Table of minimum direct gap, ionisation energy and electron affinity across films with (110) faces

For 16 films with (110) faces we calculated the minimum direct gap, ionisation energy and electron affinity with PBE0@PBE, using GPAW 26.7.0. The results are collected in the table below. Keep in mind that the geometries come from an earlier relaxation with r2SCAN.

| crystal | crystal structure | film | minimum direct gap (eV) | ionisation energy (eV) | electron affinity (eV) |
|---|---|---|---|---|---|
| Rb2Se(110) | antifluorite | 23.0 Å | 3.16 | 4.426 | 1.330 |
| LaSO(110) | Cmce | 5.4 Å | 4.10 | 5.088 | 1.016 |
| SnC(110) | zinc blende | 7.1 Å, H-capped | 3.64 | 5.374 | 1.793 |
| MgTe(110) | rock salt | 8.4 Å | 2.27 | 5.693 | 3.423 |
| CdSe(110) | zinc blende | 4.3 Å | 3.44 | 6.702 | 3.267 |
| GaN(110) | zinc blende | 11.1 Å | 3.49 | 6.947 | 3.489 |
| AlN(110) | zinc blende | 15.5 Å | 4.95 | 6.972 | 2.175 |
| AgGaS2(110) | I-42d | 6.0 Å | 3.76 | 7.152 | 3.392 |
| Na2PtH6(110) | Fm-3m | 10.2 Å | 5.42 | 7.350 | 1.949 |
| Li2SiO3(110) | Cmc2_1 | 9.3 Å | 6.59 | 7.395 | 0.863 |
| BN(110) | zinc blende | 7.7 Å | 5.36 | 7.861 | 3.242 |
| Cd2Sn3O8(110) | C2/m | 10.9 Å | 3.36 | 8.451 | 5.110 |
| Cs2PtF6(110) | Fm-3m | 9.5 Å | 5.39 | 8.511 | 3.131 |
| ZrSiO4(110) | I4_1/amd | 4.7 Å | 6.67 | 9.391 | 2.720 |
| HfSnO4(110) | I4_1md | 4.8 Å | 4.84 | 9.400 | 4.570 |
| SiGeO4(110) | C222_1 | 14.9 Å | 7.03 | 9.985 | 3.007 |

- Sorting by minimum direct gap and by ionisation energy gives broadly similar orders, since crystals with a larger minimum direct gap tend to have a higher ionisation energy.
- When LaSO(110) and Cd2Sn3O8(110) are compared, the tendency is reversed: LaSO(110) has the larger minimum direct gap, 4.10 eV against 3.36 eV, yet its ionisation energy is lower, 5.088 eV against 8.451 eV.
- Of the crystals listed, SiGeO4(110) has the highest ionisation energy (9.985 eV) and Rb2Se(110) has the lowest ionisation energy (4.426 eV).
- The mean ionisation energy is 8.924 eV among the 3 crystals that contain silicon and 6.917 eV among those that do not.